# Calculated mean nearest-neighbour distance, Poisson's ratio and elastic constant C12 across crystals that contain lead

The values of mean nearest-neighbour distance, Poisson's ratio and elastic constant C12 in the table come from MACE-MPA-0 calculations in MACE on 7 crystals that contain lead.

```
crystal     structure  mean nearest-neighbour distance (Å)  Poisson's ratio  C12 (GPa)
AgPb        CsCl type                                3.183            0.454      43.97
Li6FePb2        P-62m                                2.837            0.346      12.21
SiGe2Pb         P-4m2                                2.515            0.331      25.46
Sn2PbO4      P4_2/mbc                                2.196            0.354      39.48
ZrTiPb2O6      P4/mmm                                2.177            0.295     122.57
Si4Ge2PbC3       P3m1                                2.146            0.315      72.23
ZrAl2PbO6      P4/mmm                                2.006            0.233     133.10
```

A higher Poisson's ratio tends to go with a larger mean nearest-neighbour distance in this set. An exception is Sn2PbO4, whose Poisson's ratio of 0.354 is higher than that of Li6FePb2 (0.346), while its mean nearest-neighbour distance, 2.196 Å, is smaller than that of Li6FePb2, 2.837 Å. AgPb shows the largest mean nearest-neighbour distance in the table (3.183 Å), while ZrAl2PbO6 shows the smallest (2.006 Å).